**Crystals that contain tellurium and their net spin moment per atom and Fermi velocity**

For 10 crystals that contain tellurium, we compute the net spin moment per atom and Fermi velocity with rev-vdW-DF2, using VASP, and collect the results in the table below.

```json
[
  {"crystal": "Cr2TeSe (P4mm)", "net moment per atom (μB)": 0.163, "mean Fermi velocity (×10⁵ m/s)": 2.224},
  {"crystal": "VTe2 (CdI2 type)", "net moment per atom (μB)": 0.252, "mean Fermi velocity (×10⁵ m/s)": 2.862},
  {"crystal": "FeTe2 (P-3m1)", "net moment per atom (μB)": 0.344, "mean Fermi velocity (×10⁵ m/s)": 2.498},
  {"crystal": "FeTe2 (CdI2 type)", "net moment per atom (μB)": 0.354, "mean Fermi velocity (×10⁵ m/s)": 2.547},
  {"crystal": "MnNiTe2 (R3m)", "net moment per atom (μB)": 0.840, "mean Fermi velocity (×10⁵ m/s)": 4.183},
  {"crystal": "MnFeTeSe (Pmm2)", "net moment per atom (μB)": 0.909, "mean Fermi velocity (×10⁵ m/s)": 3.318},
  {"crystal": "MnTe2 (CdI2 type)", "net moment per atom (μB)": 0.947, "mean Fermi velocity (×10⁵ m/s)": 3.826},
  {"crystal": "MnFeTe2 (P-4m2)", "net moment per atom (μB)": 0.951, "mean Fermi velocity (×10⁵ m/s)": 3.764},
  {"crystal": "FeTe (rock salt)", "net moment per atom (μB)": 1.303, "mean Fermi velocity (×10⁵ m/s)": 2.097},
  {"crystal": "MnTe (zinc blende)", "net moment per atom (μB)": 2.436, "mean Fermi velocity (×10⁵ m/s)": 1.877}
]
```

Sorting the crystals by Fermi velocity does not bring the net spin moment per atom into any clear order. If we split the table, the 5 crystals that contain manganese reach a mean Fermi velocity of 3.394 ×10⁵ m/s, and the rest reach 2.446 ×10⁵ m/s. The highest Fermi velocity we find is that of MnNiTe2, 4.183 ×10⁵ m/s, and the lowest Fermi velocity is that of MnTe, 1.877 ×10⁵ m/s.